## Calculated Debye temperature, formation energy and Young's modulus of crystals that contain scandium

Here is what I got for 18 crystals that contain scandium. The table lists their Debye temperature, formation energy and Young's modulus, all calculated with PET-OMAD-S in UPET.

| crystal | structure | elastic Debye temperature (K) | formation energy (eV/atom) | Young's modulus (GPa) |
|---|---|---|---|---|
| ScAl2GaN4 | P2/m | 866.65 | -1.205 | 371.84 |
| YSc5N6 | P-3m1 | 832.32 | -2.037 | 369.86 |
| Sc4InN5 | C2/m | 725.57 | -1.626 | 319.64 |
| Sc2InN3 | P-3m1 | 644.99 | -1.320 | 288.06 |
| Y6ScGaN8 | C2/m | 571.68 | -1.633 | 249.04 |
| YScInN3 | Imm2 | 561.62 | -1.225 | 249.78 |
| Y2Sc3GaN6 | R3 | 494.65 | -1.562 | 155.71 |
| ScAl6Cu6 | Immm | 475.72 | -0.356 | 163.12 |
| Sc3GaSi | Pm-3m | 398.18 | -0.194 | 96.58 |
| CaScGeH | P-6m2 | 338.55 | -0.592 | 66.87 |
| LiScTeS | Pmm2 | 337.93 | -1.353 | 81.96 |
| Y3Sc2InAs6 | P3m1 | 314.88 | -1.219 | 104.39 |
| Sc3AlPb | Pm-3m | 286.92 | 0.072 | 77.81 |
| YSc3Pt4Sb4 | P-43m | 286.84 | -1.189 | 143.30 |
| MgSc2AlAg4 | P4/mmm | 273.09 | -0.325 | 81.57 |
| ScAgTeS | Pmm2 | 269.44 | -0.940 | 77.05 |
| ScTaCd2As2 | F222 | 256.40 | -0.141 | 99.49 |
| ScPb3Se4 | Pm-3m | 188.48 | -0.702 | 58.02 |

Crystals with a higher Young's modulus mostly have a higher Debye temperature as well, though not in every case. I'd point to ScTaCd2As2 and CaScGeH as one exception. The Young's modulus is 99.49 GPa for ScTaCd2As2 and 66.87 GPa for CaScGeH, while the Debye temperature is 256.40 K for ScTaCd2As2 and 338.55 K for CaScGeH, so the Debye temperature of ScTaCd2As2 is lower despite its higher Young's modulus. Likewise, YSc3Pt4Sb4 has a higher Young's modulus than Sc3GaSi (143.30 GPa compared with 96.58 GPa), and still its Debye temperature is lower, at 286.84 K compared with 398.18 K. Taking only the 7 crystals that contain nitrogen, the average Debye temperature is 671.07 K. The remaining crystals average 311.49 K. ScAl2GaN4 has the highest Debye temperature in the table at 866.65 K, and ScPb3Se4 has the lowest Debye temperature at 188.48 K.